We used VASP 6.6.1 with LDA to calculate the minimum optical phonon frequency, density of states near the Fermi level, volume per atom and maximum zone-centre phonon frequency without LO shift of 6 crystals of three elements. The table shows what came out.

```
crystal  structure  min. optical phonon at Γ (cm⁻¹)  DOS within 0.2 eV of the Fermi level (states/eV per atom)  volume per atom (Å³)  max. phonon at Γ, no LO shift (cm⁻¹)
InCdAg        Fmmm                               49                                                       0.31                20.284                                224.66
HfTiSi2       Pmmm                               69                                                       0.48                15.235                                365.54
TiAlRu2     P4/mmm                              160                                                       0.61                13.392                                374.28
MnCo2Ge    Heusler                              229                                                       0.39                11.023                                279.67
VMoC2       P4/mmm                              199                                                       0.53                 9.381                                633.31
Mg2CuO3      P-3m1                              -46                                                       0.65                 9.017                                590.57
```

The largest volume per atom we found belongs to InCdAg, at 20.284 Å³. The smallest belongs to Mg2CuO3, at 9.017 Å³. In general, the volume per atom goes down as the maximum zone-centre phonon frequency without LO shift goes up, although not in every case. This does not hold for HfTiSi2 and MnCo2Ge, though: the maximum zone-centre phonon frequency without LO shift of HfTiSi2 is higher (365.54 cm⁻¹ compared with 279.67 cm⁻¹), yet its volume per atom is larger than that of MnCo2Ge (15.235 Å³ compared with 11.023 Å³). Negative entries in this phonon table are imaginary frequencies written with a minus sign. They show that the structure isn't stable as it is.